# A look at crystals of the NiAs type that contain nitrogen through their Young's modulus, bulk modulus and lattice parameter a

Here are 6 crystals of the NiAs type that contain nitrogen, each with its Young's modulus, bulk modulus and lattice parameter a as calculated by PET-OMAD-S. The calculations were run in UPET.

| crystal | Young's modulus (GPa) | bulk modulus (GPa) | a (Å) |
|---|---|---|---|
| InN | 118.05 | 162 | 3.259 |
| HfN | 380.08 | 248 | 3.121 |
| GaN | 165.93 | 215 | 2.971 |
| ZrN | 291.27 | 224 | 3.159 |
| ScN | 320.87 | 192 | 3.121 |
| VN | 560.72 | 322 | 2.716 |

Of all the crystals in the table, VN has the highest bulk modulus, at 322 GPa, and InN has the lowest, at 162 GPa. As a rule of thumb, the Young's modulus follows the bulk modulus here. A crystal whose bulk modulus is higher mostly has a Young's modulus that is higher. One exception is GaN. Its bulk modulus of 215 GPa is higher than the 192 GPa of ScN, but its Young's modulus, at 165.93 GPa, is lower than that of ScN, at 320.87 GPa.